Crystals of four elements: minimum direct gaps

I calculated the minimum direct gaps of 9 crystals of four elements with BLYP in SIESTA, and the results are in the table below. Before these calculations, the structures had been relaxed with r2SCAN. Unlike the other columns, the mean atomic mass was not calculated but taken from the formula.

| crystal | minimum direct gap (eV) | mean atomic mass (u) |
|---|---|---|
| LaYSc2O6 (R32) | 4.00 | 41 |
| Zr2HfGeO8 (Cm) | 3.62 | 47 |
| Zr2TiGeO8 (Cm) | 3.53 | 36 |
| SrHf2PbO6 (P-6m2) | 2.66 | 75 |
| SiGeP2O (P2_1) | 1.52 | 36 |
| SrAgHS (P4/nmm) | 1.47 | 57 |
| CsLaSn2O6 (P4/mmm) | 1.05 | 61 |
| SnPb4Te3S2 (R-3m) | 0.51 | 139 |
| SrCaCd4As4 (C2/m) | 0.29 | 88 |

The smallest minimum direct gap belongs to SrCaCd4As4, at 0.29 eV. The largest belongs to LaYSc2O6, at 4.00 eV. There is a general tendency for the mean atomic mass to fall as the minimum direct gap rises, though not in every case. This does not hold for Zr2HfGeO8 and SiGeP2O. Although Zr2HfGeO8 has a larger minimum direct gap, 3.62 eV against 1.52 eV, its mean atomic mass of 47 u is higher than the 36 u of SiGeP2O. For the 6 crystals that contain oxygen, the average minimum direct gap is 2.73 eV. For all the others it is 0.76 eV.